Listed below are the maximum shift of a host atom and defect formation energy of 8 point defects in crystals that contain gallium. All values were obtained from SevenNet-l3i5+D3(BJ) calculations in SevenNet 0.13.0.

| crystal | crystal structure | defect | max. shift of a host atom (Å) | defect formation energy (eV) |
|---|---|---|---|---|
| GaInSbAs | R3m | Ga-on-Sb antisite, cell of 28 atoms | 0.19 | 0.7 |
| Ga3AlN4 | P3m1 | F interstitial, cell of 33 atoms | 0.13 | 0.2 |
| MgGaInO4 | R3m | O interstitial, cell of 29 atoms | 0.81 | 1.8 |
| GaP | zinc blende | Ga-on-P antisite, cell of 32 atoms | 0.04 | 0.6 |
| GaAlP2 | P-4m2 | Al-on-Ga antisite, cell of 32 atoms | 0.01 | −0.4 |
| AlGaSbP | Cm | Al-on-Ga antisite, −1.5% biaxial strain in the (10-10) plane, cell of 36 atoms | 0.02 | 0.0 |
| AlGaAg2S4 | I-4 | Ag-on-S antisite, cell of 32 atoms | 0.84 | 3.0 |
| Ga2In2SeS3 | P3m1 | Ga vacancy (site 2 of 2), cell of 31 atoms | 1.19 | 2.1 |

A larger maximum shift of a host atom is mostly accompanied by a higher defect formation energy in this table. An exception is the F interstitial in Ga3AlN4: its maximum shift of a host atom is larger than that of the Ga-on-P antisite in GaP (0.13 Å against 0.04 Å), yet its defect formation energy is lower (0.2 eV against 0.6 eV).

Energies are reported for neutral defects, with atoms added or removed relative to the pure elements.